# Films that contain platinum, calculated density of states near the Fermi level, maximum atomic spin moment and work function

The density of states near the Fermi level, maximum atomic spin moment and work function given here for 13 films that contain platinum come from PBEsol calculations in Quantum ESPRESSO.

| crystal | crystal structure | film | DOS within 0.2 eV of the Fermi level (states/eV per atom) | max. spin moment of an atom (μB) | work function (eV) |
|---|---|---|---|---|---|
| MnPtAs(110) | half-Heusler | 4.2 Å | 0.7 | 3.84 | 4.5 |
| CrPtSb2(10-10) | P-3m1 | 10.7 Å | 0.5 | 3.17 | 4.7 |
| Fe3Ni2Pt(100) | Pmma | 5.5 Å | 1.0 | 3.08 | 4.9 |
| FeNi2Pt(110) | Pmmm | 6.3 Å | 1.0 | 3.01 | 5.2 |
| Fe3CoNiPt(110) | P4mm | 3.7 Å | 0.9 | 2.96 | 4.9 |
| Co2NiPt3(100) | C2/m | 13.1 Å | 1.2 | 2.05 | 5.5 |
| ZrV2Pt2Si(110) | – | 8 Å, Zr at the surface | 0.7 | 1.49 | 3.8 |
| NbV2Pt2Si(110) | – | 8 Å, Nb at the surface | 1.1 | 1.40 | 4.3 |
| NiPt(11-20) | R-3m | 6.7 Å | 1.6 | 0.90 | 4.9 |
| Ni3PdPt2(100) | – | 8 Å, Pt at the surface | 1.5 | 0.84 | 5.5 |
| Ni4AuPt(110) | – | 8 Å, Au at the surface | 1.6 | 0.74 | 5.2 |
| Ni2CuPt(110) | – | 8 Å, Cu at the surface | 1.5 | 0.74 | 4.8 |
| Pd3Pt2Ru(101) | – | 14 Å, Ru at the surface | 1.7 | 0.27 | 5.3 |

As a rule, the density of states near the Fermi level is lower where the maximum atomic spin moment is larger. Against this, Fe3Ni2Pt(100) has a larger maximum atomic spin moment than ZrV2Pt2Si(110) (3.08 μB against 1.49 μB) but a higher density of states near the Fermi level (1.0 states/eV per atom against 0.7 states/eV per atom).

Mean maximum atomic spin moment: 3.02 μB for the 3 crystals that contain iron, 1.54 μB for the rest. Of these crystals, MnPtAs(110) has the largest maximum atomic spin moment, at 3.84 μB, and Pd3Pt2Ru(101) the smallest maximum atomic spin moment, at 0.27 μB.